## A table of crystals of space group Pmm2 with their volume per atom, band gap and lattice parameter c

For 10 crystals of space group Pmm2, the volume per atom, band gap and lattice parameter c were calculated with PW91, using VASP, and are collected in the table that follows.

| crystal | volume per atom (Å³) | band gap (eV) | c (Å) |
|---|---|---|---|
| HfTiPb2O6 | 13.89 | 2.330 | 4.279 |
| PtIr5W6 | 15.33 | 0.000 | 4.894 |
| AlGa3SbAs3 | 25.13 | 0.148 | 5.840 |
| TiSnPb2O6 | 13.76 | 1.915 | 4.262 |
| ZrTiPb2O6 | 14.26 | 2.328 | 4.420 |
| AlGaIn2SbAs3 | 28.01 | 0.000 | 6.082 |
| Si2GeSn | 24.69 | 0.000 | 5.854 |
| AlInAsP | 24.82 | 0.882 | 5.848 |
| AlTlAsP | 25.75 | 0.000 | 5.943 |
| AlGa3SbP3 | 22.85 | 0.471 | 5.662 |

A larger lattice parameter c is generally accompanied by a larger volume per atom in this table. Consider, as a counterexample, Si2GeSn and AlGa3SbAs3. The lattice parameter c is 5.854 Å for Si2GeSn and 5.840 Å for AlGa3SbAs3, whereas the volume per atom is 24.69 Å³ and 25.13 Å³, so the volume per atom of Si2GeSn is smaller despite its larger lattice parameter c.

As a rule, PW91 underestimates band gaps in comparison with measurement. It should be borne in mind that calculations of this kind do not show whether all of these crystals can be made. Some of them exist only on paper.